## Survey of minimum direct gap and electron affinity across films with (100) faces

Listed below are 15 films with (100) faces together with their minimum direct gap and electron affinity, each obtained from an LDA calculation in CP2K. The geometries used here are not relaxed with the same method as the properties. They come from an earlier relaxation with PBEsol.

```
crystal         crystal structure    film  minimum direct gap (eV)  electron affinity (eV)
SnO2(100)                  rutile   9.5 Å                     1.41                    7.03
SiGeO4(100)                  Cmmm   9.1 Å                     2.36                    5.81
Mg2SiSnN4(100)                I-4  11.8 Å                     0.23                    5.44
CdSO4(100)                 Pmn2_1  13.0 Å                     3.16                    5.14
Ag5Br2Cl3(100)               Immm   7.8 Å                     0.79                    5.11
InAlN2(100)                Pmn2_1   9.9 Å                     1.34                    4.52
Zn5Se2S3(100)                  C2  17.3 Å                     1.21                    4.50
Pb5Te2Se3(100)               C2/m  19.1 Å                     0.68                    4.33
GaAlN2(100)                 P-4m2   4.7 Å                     1.54                    4.27
KLaTi2O6(100)               I-42m  10.9 Å                     2.35                    4.13
Ga3Bi2P(100)                 Imm2   8.5 Å                     0.73                    4.06
MgCd2Se3(100)               I-4m2   4.3 Å                     2.15                    3.90
MgSiO3(100)                  C2/m   6.2 Å                     5.02                    3.33
La5As4P(100)                 Immm   4.3 Å                     0.85                    2.79
ZrO2(100)                P4_2/nmc   9.0 Å                     3.00                    2.60
```

- The largest minimum direct gap in the table belongs to MgSiO3(100) (5.02 eV). The smallest minimum direct gap belongs to Mg2SiSnN4(100) (0.23 eV).
- The minimum direct gap and the electron affinity do not appear to be related in any consistent way here.
- Splitting the table, the 6 entries that contain oxygen average 2.88 eV in minimum direct gap, compared with 1.06 eV for the others.